Computed mean nearest-neighbour distance and surface energy across films with (001) faces

The calculations used PET-OMat-S in UPET and cover 14 films with (001) faces. For each, the table gives the mean nearest-neighbour distance and surface energy.

```json
[
  {"crystal": "SrS(001)", "crystal structure": "rock salt", "film": "9.0 Å", "mean nearest-neighbour distance (Å)": 3.00, "surface energy (J/m²)": 0.383},
  {"crystal": "Al(001)", "crystal structure": "fcc", "film": "14.1 Å", "mean nearest-neighbour distance (Å)": 2.85, "surface energy (J/m²)": 0.905},
  {"crystal": "AuSn4(001)", "crystal structure": "Ccce", "film": "13.1 Å", "mean nearest-neighbour distance (Å)": 2.83, "surface energy (J/m²)": 0.412},
  {"crystal": "Hf2Ta3(001)", "crystal structure": "C2/m", "film": "11.6 Å", "mean nearest-neighbour distance (Å)": 2.79, "surface energy (J/m²)": 1.956},
  {"crystal": "Li9Al4(001)", "crystal structure": "C2/m", "film": "5.2 Å", "mean nearest-neighbour distance (Å)": 2.69, "surface energy (J/m²)": 0.515},
  {"crystal": "Cu2Pt(001)", "crystal structure": "I4/mmm", "film": "4.9 Å", "mean nearest-neighbour distance (Å)": 2.61, "surface energy (J/m²)": 1.634},
  {"crystal": "Ta3Si5Ge(001)", "crystal structure": "C2", "film": "6.6 Å", "mean nearest-neighbour distance (Å)": 2.60, "surface energy (J/m²)": 2.033},
  {"crystal": "Ni2Pt(001)", "crystal structure": "P2/m", "film": "12.5 Å", "mean nearest-neighbour distance (Å)": 2.53, "surface energy (J/m²)": 1.529},
  {"crystal": "LiCoAs(001)", "crystal structure": "P4/nmm", "film": "6.1 Å", "mean nearest-neighbour distance (Å)": 2.46, "surface energy (J/m²)": 0.285},
  {"crystal": "Pd2SiGe(001)", "crystal structure": "P2_1", "film": "10.7 Å", "mean nearest-neighbour distance (Å)": 2.45, "surface energy (J/m²)": 0.570},
  {"crystal": "OsSbS(001)", "crystal structure": "P2_1/c", "film": "5.8 Å", "mean nearest-neighbour distance (Å)": 2.38, "surface energy (J/m²)": 1.122},
  {"crystal": "FePtSi2(001)", "crystal structure": "P2_1", "film": "4.7 Å", "mean nearest-neighbour distance (Å)": 2.35, "surface energy (J/m²)": 0.942},
  {"crystal": "AlCo(001)", "crystal structure": "P2_13", "film": "4.5 Å", "mean nearest-neighbour distance (Å)": 2.30, "surface energy (J/m²)": 1.742},
  {"crystal": "TiNbN2(001)", "crystal structure": "I4_1/amd", "film": "8.6 Å", "mean nearest-neighbour distance (Å)": 2.11, "surface energy (J/m²)": 0.898}
]
```

In this table, the mean nearest-neighbour distance and the surface energy show no clear relation. Of all crystals listed, Ta3Si5Ge(001) has the highest surface energy (2.033 J/m²), while LiCoAs(001) has the lowest surface energy (0.285 J/m²).